## Crystals of space group P4/mmm: density of states near the Fermi level and c-axis Drude plasma energy

For 11 crystals of space group P4/mmm, the density of states near the Fermi level and c-axis Drude plasma energy were calculated with PBEsol using the unnamed plane-wave code, and the results are given below.

| crystal | DOS within 0.2 eV of the Fermi level (states/eV per atom) | c-axis Drude plasma energy (eV) |
|---|---|---|
| TaWSi4 | 0.21 | 2.188 |
| ZrHfC2 | 0.14 | 3.248 |
| Al3AuRu2 | 0.23 | 4.184 |
| Al2Ru | 0.37 | 5.420 |
| Ga2CuIr | 0.37 | 5.554 |
| InCuPd2 | 0.22 | 5.982 |
| NiCu3 | 0.56 | 6.379 |
| NbAlMo2 | 0.85 | 6.657 |
| ZrHfB2 | 0.55 | 6.926 |
| TaAlIr2 | 0.42 | 6.956 |
| TaNbN2 | 0.46 | 9.865 |

At 0.85 states/eV per atom, NbAlMo2 showed the highest density of states near the Fermi level of the table. ZrHfC2 showed the lowest density of states near the Fermi level, at 0.14 states/eV per atom. Crystals with a higher c-axis Drude plasma energy mostly had a higher density of states near the Fermi level as well. TaAlIr2 was an exception when compared with NiCu3. Its c-axis Drude plasma energy was higher, 6.956 eV against 6.379 eV, and yet its density of states near the Fermi level was lower, 0.42 states/eV per atom against 0.56 states/eV per atom. Another exception was found for TaNbN2 and NbAlMo2. The c-axis Drude plasma energy of TaNbN2, 9.865 eV, was higher than that of NbAlMo2, 6.657 eV, but the density of states near the Fermi level of TaNbN2, 0.46 states/eV per atom, was lower than that of NbAlMo2, 0.85 states/eV per atom.